**Crystals of space group I-4 compared by minimum direct gaps**

This table covers 6 crystals of space group I-4. Their minimum direct gaps were calculated in VASP 6.6.1 at the evGW0@PBEsol level. Prior to these calculations, each structure was relaxed using r2SCAN. The mean atomic mass is not a calculated result but follows from the formula.

```
crystal	minimum direct gap (eV)	mean atomic mass (u)
AgSiBO4	5.9	30.1
AgGeBO4	5.0	36.5
AgSnBO4	3.3	43.1
HfSnS4	3.3	70.9
ZrSnS4	3.1	56.4
TiSnS4	3.0	49.1
```

Of all entries, AgSiBO4 has the largest minimum direct gap, at 5.9 eV, and TiSnS4 the smallest, at 3.0 eV. As the minimum direct gap rises, the mean atomic mass mostly drops, though not in every case. Compare HfSnS4 and TiSnS4: HfSnS4 has the larger minimum direct gap, 3.3 eV against 3.0 eV, yet its mean atomic mass of 70.9 u is higher than the 49.1 u found for TiSnS4. In the series TiSnS4 3.0 eV, ZrSnS4 3.1 eV, HfSnS4 3.3 eV, each step down the group brings a rise in minimum direct gap.